### Calculated volume per atom, net spin moment per atom and band gap on the k-point mesh of crystals that contain rubidium

We calculate the volume per atom, net spin moment per atom and band gap on the k-point mesh of 9 crystals that contain rubidium. We use PBE+U and run the calculations in VASP 6.6.1. The table below shows the results. Zero stands for any gap under 0.1 eV. Mean atomic mass is a property of the formula. It is not an output of the calculations.

```
crystal      structure  volume per atom (Å³)  net moment per atom (μB)  gap on the k-point mesh (eV)  mean atomic mass (u)
RbCr8O16           P-1                  11.9                     0.680                           0.0                  30.3
Rb4CdCo3F12         P1                  16.7                     0.450                           3.2                  43.0
Rb2KFeF5        P4/mbm                  20.5                     0.444                           3.7                  40.1
Rb2VFeF8          P2/c                  16.2                     0.250                           1.9                  35.8
RbCoAs3O9           P1                  16.1                     0.214                           1.7                  36.7
Rb4NiSi2O7         P-1                  19.4                     0.143                           2.8                  40.6
Cs2Rb2Fe3O5        P-1                  22.2                     0.000                           1.1                  57.0
Cs2RbNi2F7      I4/mmm                  17.1                     0.000                           5.5                  50.1
RbMnInF6          Imma                  19.0                     0.000                           2.3                  41.0
```

Crystals with a higher mean atomic mass mostly have a smaller net spin moment per atom. RbCoAs3O9 has a mean atomic mass of 36.7 u and a net spin moment per atom of 0.214 μB. Rb4CdCo3F12 has a higher mean atomic mass, 43.0 u. Its net spin moment per atom, 0.450 μB, is nonetheless larger. This pair goes against the trend. Rb2KFeF5 and Rb4NiSi2O7 have nearly the same mean atomic mass, 40.1 u and 40.6 u. Their net spin moment per atom differs clearly: 0.444 μB against 0.143 μB.